The formation energy and mean nearest-neighbour distance in the following table are calculated values. They were obtained with PET-MAD-S 1.6 in UPET 0.3.1 for 21 crystals that contain tellurium. Keep in mind that the mean atomic mass is given by the formula. It is not an output of the calculations.

| crystal | structure | mean atomic mass (u) | formation energy (eV/atom) | mean nearest-neighbour distance (Å) |
|---|---|---|---|---|
| AlAuTe2 | I4/mcm | 119.8 | -0.04 | 2.78 |
| BiSbTe2Se | Imm2 | 133.0 | -0.05 | 3.04 |
| Hg6Te5Se | Cmmm | 160.0 | -0.06 | 2.97 |
| Ge3SnTe2Se2 | Pmmm | 93.7 | -0.11 | 2.92 |
| GaAuGeTe4 | Aem2 | 121.4 | -0.13 | 2.63 |
| Sn2Sb2Te5 | Cm | 124.3 | -0.18 | 2.97 |
| Sn2Te3Se | Pm | 116.5 | -0.18 | 2.84 |
| HgCdTe2 | R-3m | 142.1 | -0.23 | 3.04 |
| Bi4Te2Se | R-3m | 167.2 | -0.26 | 3.07 |
| CdHg3Te4 | P-4m2 | 153.1 | -0.30 | 2.84 |
| Cd5HgTe6 | C2/m | 127.4 | -0.37 | 2.85 |
| Zn3Hg2Te4Se | Imm2 | 118.7 | -0.46 | 2.66 |
| MgHgTe2 | Imma | 120.0 | -0.50 | 2.99 |
| KIn3Sb2Te2 | P-4m2 | 110.3 | -0.51 | 2.90 |
| MgInTe2I | P2/m | 104.2 | -0.61 | 2.88 |
| In4TeS3 | C2/m | 85.4 | -0.62 | 2.58 |
| Zn3Te2S | C222 | 80.6 | -0.69 | 2.47 |
| ZrRuTe | half-Heusler | 106.6 | -0.76 | 2.73 |
| Sc2GeTe2Se2 | Imm2 | 82.2 | -1.13 | 2.70 |
| NaSc2AgTeSe3 | Pmmm | 73.2 | -1.29 | 2.82 |
| Mg4TeSe2S | I-42m | 51.9 | -1.41 | 2.54 |

If you compare the formation energy and the mean atomic mass column, you will see that a higher formation energy mostly goes with a higher mean atomic mass. AlAuTe2 and Bi4Te2Se go against this tendency. The formation energy is -0.04 eV/atom for AlAuTe2 and -0.26 eV/atom for Bi4Te2Se, so it is higher for AlAuTe2, but the mean atomic mass of AlAuTe2 is lower: 119.8 u compared with 167.2 u. Of all crystals in the table, AlAuTe2 has the highest formation energy (-0.04 eV/atom), and Mg4TeSe2S has the lowest formation energy (-1.41 eV/atom).